Here we present mean nearest-neighbour distance and formation energy for 10 crystals of space group I4/mmm, all calculated with PW91 in SIESTA 5.4.2.

| crystal | mean nearest-neighbour distance (Å) | formation energy (eV/atom) |
|---|---|---|
| Ba4ZrHfPb2O12 | 2.2945 | -2.68 |
| YSc2N3 | 2.2314 | -2.12 |
| Y2Sc3N5 | 2.2566 | -2.08 |
| Cs2HgPdCl6 | 2.6609 | -1.37 |
| BaCu2O2 | 2.3734 | -1.10 |
| VAl3 | 2.6709 | -0.29 |
| NaSn2 | 3.2350 | -0.12 |
| CoSi2 | 2.3598 | -0.05 |
| BaReBiSb | 3.0489 | 0.01 |
| LiReBiSb | 2.9100 | 0.31 |

- As a general tendency, the mean nearest-neighbour distance is larger in crystals whose formation energy is higher.
- For CoSi2 and Cs2HgPdCl6 the pattern is reversed: CoSi2 leads in formation energy (-0.05 eV/atom against -1.37 eV/atom), yet its mean nearest-neighbour distance is smaller (2.3598 Å against 2.6609 Å).
- Among these crystals, LiReBiSb has the highest formation energy (0.31 eV/atom) and Ba4ZrHfPb2O12 the lowest (-2.68 eV/atom).

Calculations of this kind do not show whether all of these crystals can be made, and some of them exist only on paper.